We calculated the minimum direct gaps of 12 crystals of space group P-3m1 with HSE06@PBE, using GPAW. The results are listed below. Structure relaxation was done separately, with rev-vdW-DF2, before these runs. The mean atomic mass was obtained from the formula and is not an output of the runs.

```
crystal,mean atomic mass (u),minimum direct gap (eV)
Ge2Sb2S5,61.0,0.702
Ge3I4Br2,98.4,1.928
Hf2PtSe2S4,93.1,2.148
AlBN2,16.5,3.446
CdGe2Br6,81.9,3.088
PtSn2Se2S4,79.9,1.835
PtSnS4,73.7,2.054
Ga2Cd2O5,49.4,2.079
Y2Ge2Te5,106.8,1.332
CdGe2Cl6,52.3,3.740
GeBi2Sb2S7,79.9,0.857
CdGe2I6,113.2,2.741
```

Knowing the minimum direct gap of a crystal in this table tells little about its mean atomic mass. For the 4 entries that contain cadmium, the mean minimum direct gap comes to 2.912 eV. The other entries average 1.788 eV.